The change in volume per atom and distance to the site's neighbours of point defects in crystals that contain antimony

The following table lists 10 point defects in crystals that contain antimony together with their change in volume per atom and distance to the site's neighbours, values that were obtained from PET-OMat-S calculations carried out in UPET.

\begin{tabular}{lrrrr}
\hline
crystal & crystal structure & defect & change in volume (\%) & mean distance to neighbours (Å) \\
\hline
Ga6SbAs2P3 & P3m1 & C-doped, cell of 36 atoms & -3.6 & 2.05 \\
NbGa2SbO8 & Cm & Sn-doped, cell of 48 atoms & 1.5 & 2.09 \\
BiSbO4 & C2/c & 16.7\% Pb & 0.9 & 2.37 \\
AuSbTe2 & R3m & Co-doped, cell of 28 atoms & -0.6 & 2.54 \\
TiFeSb & half-Heusler & Nb-doped, cell of 24 atoms & 0.2 & 2.56 \\
GaSb & R3m & Zn-doped, −1.5\% biaxial strain in the (111) plane, cell of 32 atoms & -0.2 & 2.63 \\
GaCdSbSe & R3m & 14.3\% Ag & -0.8 & 2.70 \\
AlIn2Sb3 & Cm & 12.5\% Ti & -1.1 & 2.74 \\
Al2GaInSb4 & Cm & 6.25\% Te & 0.6 & 2.86 \\
Sb & C2/m & 12.5\% Ge, +0.75\% biaxial strain in the (11-20) plane & -2.7 & 3.10 \\
\hline
\end{tabular}

The largest change in volume per atom in the table is found for Sn-doped NbGa2SbO8, namely 1.5 %, and the smallest for C-doped Ga6SbAs2P3, namely -3.6 %. The change in volume per atom offers little guidance as to the distance to the site's neighbours here, since the two show no clear connection across the table.